## Exercise: formation energy and density of states near the Fermi level of crystals of three elements

The table lists 12 crystals of three elements together with their formation energy and density of states near the Fermi level. All values were calculated with PBEsol in SIESTA 5.4.2.

```
crystal   structure  formation energy (eV/atom)  DOS within 0.2 eV of the Fermi level (states/eV per atom)
Cu2AuSn      P4/mmm                        0.02                                                       0.30
Co2NiPt3       Cmmm                       -0.08                                                       1.08
AgInTe2      P4/mmm                       -0.11                                                       0.43
NiAuSn2       P-3m1                       -0.18                                                       0.45
SrCdSi3        I4mm                       -0.19                                                       0.31
CoCuSi2      Pmn2_1                       -0.27                                                       0.35
Al2NiCu      P4/mmm                       -0.46                                                       0.22
ZrCuSi2      P4/nmm                       -0.61                                                       0.40
TiNbC2     I4_1/amd                       -0.86                                                       0.28
TaMoN2       P4/mmm                       -0.90                                                       0.56
NbPS           Immm                       -1.01                                                       0.60
ZrHf2C3        Immm                       -1.04                                                       0.15
```

The highest formation energy in the table belongs to Cu2AuSn, at 0.02 eV/atom. The lowest belongs to ZrHf2C3, at -1.04 eV/atom. Sorting by the formation energy does not put the density of states near the Fermi level in any clear order. The two quantities appear unrelated here.